Crystals that contain gallium: calculated minimum direct gaps

We report the minimum direct gaps of 7 crystals that contain gallium, calculated at the revTPSS level with VASP. All structures had been optimised with PBEsol before the present calculations. Values of the mean atomic mass are derived from the formula rather than from the calculations.

```
crystal     structure  minimum direct gap (eV)  mean atomic mass (u)
Al2GaInS6          R3                    2.095                 43.09
Ga2InP3        Cmc2_1                    1.379                 57.86
AlGaIn2P4          Cm                    1.293                 56.28
VGaS4            Cmcm                    0.693                 41.48
AlGa2SbAs2       Imm2                    0.610                 73.01
Ga4SbAs2P3         Cm                    0.564                 64.34
GaIn2As2P          Cm                    0.331                 80.03
```

Values of the minimum direct gap range from 0.331 eV for GaIn2As2P to 2.095 eV for Al2GaInS6. In broad terms, the minimum direct gap tends to be smaller where the mean atomic mass is higher. Comparing Ga2InP3 with VGaS4 illustrates a departure from the trend. With a mean atomic mass of 57.86 u against 41.48 u, Ga2InP3 might be expected to follow the pattern, yet its minimum direct gap of 1.379 eV is larger than the 0.693 eV found for VGaS4. A mean minimum direct gap of 0.502 eV is obtained for the 3 crystals that contain arsenic, as opposed to 1.365 eV for the rest of the set.